## Calculated shear modulus and elastic constant C11 for crystals of space group F-43m that contain rhenium

The table below lists the shear modulus and elastic constant C11 of 6 crystals of space group F-43m that contain rhenium, which I calculated with PET-OMat-S in UPET.

| crystal | shear modulus (GPa) | C11 (GPa) |
|---|---|---|
| ReTeS | 42 | 116 |
| ErAg4Re | 33 | 140 |
| LuAlNiRe | 41 | 170 |
| BaSrMgReO6 | 68 | 203 |
| ErNi4Re | 45 | 231 |
| TaReW2 | 136 | 484 |

Crystals with a higher shear modulus tend to have a higher elastic constant C11 as well, though not in every case. An example against the trend: ReTeS has a higher shear modulus than ErAg4Re, 42 GPa compared with 33 GPa, and still a lower elastic constant C11, 116 GPa compared with 140 GPa. TaReW2 has the highest shear modulus in the table, at 136 GPa, and ErAg4Re the lowest shear modulus, at 33 GPa.